The table that follows gathers 17 crystals that contain oxygen together with their volume per atom, density and band gap. The values are not measured but calculated, with PBEsol as implemented in Quantum ESPRESSO 7.5. The mean atomic mass in the table is not a result of the calculations. It follows directly from the chemical formula.

```
crystal           structure  volume per atom (Å³)  mean atomic mass (u)  density (g/cm³)  band gap (eV)
TiGeO4                P-3m1                 22.58                  30.7              2.3            3.1
BiO2               I4_1/amd                 17.60                  80.3              7.6            0.0
BaBiO3     cubic perovskite                 16.61                  78.9              7.9            0.0
NaAgI2O6                 Pc                 16.52                  48.1              4.8            2.1
ZnCdSn2O4            P4/mmm                 13.80                  59.9              7.2            0.0
ScBiO3                   Cc                 13.41                  60.4              7.5            2.6
Si6O                  P-31c                 13.04                  26.4              3.4            0.0
LiHf2BiO6                R3                 12.76                  66.9              8.7            3.0
KTaO2              P6_3/mmc                 12.35                  63.0              8.5            1.0
Hf2InCuO6                R3                 12.31                  63.1              8.5            1.1
Cd2Os2O7              Fd-3m                 11.85                  65.2              9.1            0.0
BaHfTi2O6            P4/mmm                 11.66                  50.8              7.2            0.0
RhSbO4               I4_1md                 11.22                  48.1              7.1            0.0
TiWO4                P2_1/c                 10.81                  49.3              7.6            0.0
Li3Ti8O16             P-4m2                 10.79                  24.4              3.8            0.0
VWO4                   Immm                 10.36                  49.8              8.0            0.0
Ca2TiSiO6             Fm-3m                 10.15                  25.2              4.1            2.5
```

On the whole, crystals with a higher density also have a higher mean atomic mass, although the rule is not without exceptions. A counterexample: KTaO2 (density 8.5 g/cm³, mean atomic mass 63.0 u) and BiO2 (density 7.6 g/cm³, mean atomic mass 80.3 u). The density of KTaO2 is higher, yet its mean atomic mass is lower. One might expect BiO2, with its heavier atoms, to be denser than KTaO2. It is not, because each atom in BiO2 occupies 17.60 Å³, compared with 12.35 Å³ in KTaO2, and this extra volume more than offsets the extra mass. A further exception concerns TiWO4 and ZnCdSn2O4: TiWO4 has the higher density (7.6 g/cm³ against 7.2 g/cm³), yet its mean atomic mass of 49.3 u is lower than the 59.9 u of ZnCdSn2O4. I attribute the lower density of ZnCdSn2O4 to the room its atoms take up alone: 13.80 Å³ per atom, against 10.81 Å³ in TiWO4. This outweighs the greater mean atomic mass of ZnCdSn2O4. Similar densities do not imply similar mean atomic masses, as BaBiO3 and VWO4 show: 7.9 g/cm³ and 8.0 g/cm³ in density, but 78.9 u and 49.8 u in mean atomic mass.